### Table of maximum zone-centre phonon frequency without LO shift, minimum optical phonon frequency, lattice parameter a and density for crystals of the Cu3Au type

The table below lists 13 crystals of the Cu3Au type with their maximum zone-centre phonon frequency without LO shift, minimum optical phonon frequency, lattice parameter a and density, all calculated with PET-MAD-S 1.6 in UPET 0.3.1.

<table>
<tr><th>crystal</th><th>max. phonon at Γ, no LO shift (cm⁻¹)</th><th>min. optical phonon at Γ (cm⁻¹)</th><th>a (Å)</th><th>density (g/cm³)</th></tr>
<tr><td>BaSn3</td><td>130.0</td><td>-85</td><td>4.974</td><td>6.657</td></tr>
<tr><td>SrSn3</td><td>145.8</td><td>-68</td><td>4.853</td><td>6.447</td></tr>
<tr><td>LaIn3</td><td>128.4</td><td>63</td><td>4.738</td><td>7.546</td></tr>
<tr><td>CaIn3</td><td>181.0</td><td>70</td><td>4.676</td><td>6.247</td></tr>
<tr><td>YGa3</td><td>195.2</td><td>58</td><td>4.258</td><td>6.410</td></tr>
<tr><td>YAl3</td><td>289.2</td><td>154</td><td>4.250</td><td>3.673</td></tr>
<tr><td>PaIr3</td><td>161.5</td><td>112</td><td>4.084</td><td>19.692</td></tr>
<tr><td>ZrIr3</td><td>208.8</td><td>130</td><td>3.958</td><td>17.888</td></tr>
<tr><td>Pd3Pt</td><td>220.2</td><td>134</td><td>3.914</td><td>14.239</td></tr>
<tr><td>TaRu3</td><td>214.8</td><td>114</td><td>3.877</td><td>13.792</td></tr>
<tr><td>PtRh3</td><td>222.5</td><td>156</td><td>3.838</td><td>14.799</td></tr>
<tr><td>RhRu3</td><td>173.1</td><td>131</td><td>3.787</td><td>12.422</td></tr>
<tr><td>Ni3Si</td><td>327.4</td><td>210</td><td>3.465</td><td>8.146</td></tr>
</table>

The lattice parameter a and the minimum optical phonon frequency tend to move in opposite directions in this table. An exception to this is YAl3 compared with TaRu3. Its lattice parameter a is larger (4.250 Å against 3.877 Å), and still its minimum optical phonon frequency (154 cm⁻¹) is higher than that of TaRu3 (114 cm⁻¹). BaSn3 has the largest lattice parameter a in the table at 4.974 Å, and Ni3Si the smallest lattice parameter a at 3.465 Å.

Read the negative values in the phonon table as imaginary frequencies. An imaginary frequency tells you the structure is not stable in this form.